Calculated values of degree of spin polarisation near the Fermi level, density of states near the Fermi level, net spin moment per atom and Fermi velocity are reported here for 7 crystals of space group P4/mmm. They were obtained with VASP 6.6.1 at the r2SCAN+rVV10 level. The atomic positions and cell parameters used were those obtained from a previous LDA relaxation.

| crystal | degree of spin polarisation (%) | DOS within 0.2 eV of the Fermi level (states/eV per atom) | net moment per atom (μB) | mean Fermi velocity (×10⁵ m/s) |
|---|---|---|---|---|
| Ta2MnFe | 57.67 | 0.6 | 0.214 | 3.96 |
| MnZn2Ni | 48.74 | 0.5 | 0.776 | 4.65 |
| MnNiAg2 | 36.34 | 0.5 | 1.145 | 4.53 |
| ScTa2Fe | 4.80 | 0.7 | 0.327 | 3.73 |
| MnAl2Ni | 4.69 | 0.4 | 0.582 | 4.83 |
| HfTa2Fe | 2.44 | 0.8 | 0.206 | 4.27 |
| ZrTa2Fe | 1.16 | 0.8 | 0.217 | 3.71 |

- The density of states near the Fermi level and the net spin moment per atom are inversely correlated in this set: a higher density of states near the Fermi level is mostly accompanied by a smaller net spin moment per atom.
- The trend does not hold for MnNiAg2 and MnAl2Ni. The density of states near the Fermi level is higher for MnNiAg2 (0.5 states/eV per atom) than for MnAl2Ni (0.4 states/eV per atom), but the net spin moment per atom of MnNiAg2, 1.145 μB, is larger than the 0.582 μB of MnAl2Ni.
- Averaged over the 4 crystals that contain tantalum, the net spin moment per atom is 0.241 μB. For the other crystals the average is 0.834 μB.